Computed electron affinity, ionisation energy and minimum direct gap of selected single layers that contain sulfur

Below are the electron affinity, ionisation energy and minimum direct gap of 10 single layers that contain sulfur. All values were calculated with HSE06 in VASP. Before these calculations, the structures were relaxed with a different method, PBE.

```
crystal    electron affinity (eV)  ionisation energy (eV)  minimum direct gap (eV)
Y2Te2S                        4.8                    6.16                    2.074
Sn2Se3S                       5.3                    6.70                    1.479
NbCoS4                        4.9                    6.11                    1.198
HfTeS                         4.5                    4.85                    1.173
ZrHf2SeS5                     4.9                    6.68                    1.894
ZrPb3S8                       6.5                    7.21                    1.102
Zr2TeSeS2                     4.8                    5.31                    0.747
Zr3TiS8                       5.3                    6.87                    1.544
P2SeS2                        3.3                    6.54                    3.359
ZrSn2S6                       5.7                    7.54                    1.915
```

As a tendency, the ionisation energy increases with the electron affinity, so crystals with a larger electron affinity mostly show a higher ionisation energy. Compared with P2SeS2, Zr2TeSeS2 has a larger electron affinity (4.8 eV against 3.3 eV) but a lower ionisation energy (5.31 eV against 6.54 eV), which runs against the trend. On average, the ionisation energy is 5.44 eV for the 3 crystals that contain tellurium and 6.81 eV for the rest.